### Table of minimum direct gaps for crystals that contain oxygen

Listed are 14 crystals that contain oxygen and their minimum direct gaps. The calculations used optB88-vdW and were carried out in SIESTA. The structures were relaxed with a different method, PBE, before these calculations. The mean atomic mass is given for reference. It is derived from the formula, not computed.

\begin{tabular}{lrrr}
\hline
crystal & structure & mean atomic mass (u) & minimum direct gap (eV) \\
\hline
KTi2AlO6 & P4/mmm & 25.8 & 1.331 \\
ZrSi2O6 & C222 & 27.0 & 5.191 \\
MgNb2O6 & P-42\_1m & 34.0 & 2.461 \\
CaLaAlO4 & I4mm & 38.6 & 3.491 \\
Sc2CoIrO6 & C2/m & 43.7 & 0.522 \\
SrTi2PbO6 & I4mm & 48.7 & 2.066 \\
SrZr2PbO6 & I4mm & 57.3 & 3.380 \\
PbTiO3 & Amm2 & 60.6 & 2.687 \\
Ti3Bi4O12 & C2/m & 61.7 & 2.376 \\
LuYO3 & P-3m1 & 62.4 & 4.179 \\
Ta2O5 & Cmmm & 63.1 & 2.705 \\
BaWO4 & I4\_1/a & 64.2 & 4.577 \\
NaPb2IO6 & Fm-3m & 66.0 & 2.403 \\
WMoPb2O8 & I-4 & 68.5 & 3.022 \\
\hline
\end{tabular}

The minimum direct gap is largest for ZrSi2O6, at 5.191 eV, and smallest for Sc2CoIrO6, at 0.522 eV. Sorted by minimum direct gap, the crystals show no orderly pattern in their mean atomic masses. Splitting the table helps here. The 4 crystals that contain titanium have a mean minimum direct gap of 2.115 eV, the others one of 3.193 eV.